## Defect formation energy and maximum shift of a host atom of hydrogen interstitials

Using UPET 0.3.1 with PET-OMAD-S, we calculated the defect formation energy and maximum shift of a host atom for 12 hydrogen interstitials. The table shows what came out.

```
crystal	crystal structure	defect	defect formation energy (eV)	max. shift of a host atom (Å)
SiC	R3m	H interstitial, cell of 41 atoms	1.72	0.1
CaAu2Ge2	I4/mmm	H interstitial, cell of 26 atoms	0.50	0.4
TaNbP2	Cm	H interstitial, cell of 37 atoms	-0.08	0.0
AuSn4	C2/c	H interstitial, cell of 31 atoms	0.68	0.4
NiPt3Si3Ge	Pm	H interstitial, cell of 33 atoms	0.97	0.3
GaAlAs2	Cm	H interstitial, cell of 33 atoms	1.27	0.4
NaAlSi	P4/nmm	H interstitial, +0.75% biaxial strain in the (001) plane, cell of 25 atoms	0.40	0.3
Ga3In5Ir4	P-43m	H interstitial, cell of 49 atoms	0.15	0.2
Al	fcc	H interstitial, cell of 28 atoms	0.72	0.1
MgHfB4	Pmmm	H interstitial, cell of 25 atoms	0.81	0.1
TiTa3	Fm-3m	H interstitial, cell of 33 atoms	-0.53	0.1
Hg4Te3S	Pmm2	H interstitial, cell of 33 atoms	0.14	0.9
```

The highest defect formation energy belongs to the H interstitial in SiC (1.72 eV). The lowest defect formation energy belongs to the H interstitial in TiTa3 (-0.53 eV). We see no clear link between the maximum shift of a host atom and the defect formation energy among these crystals. Taking only the 3 crystals that contain silicon, we get a mean defect formation energy of 1.03 eV. The other crystals give 0.41 eV.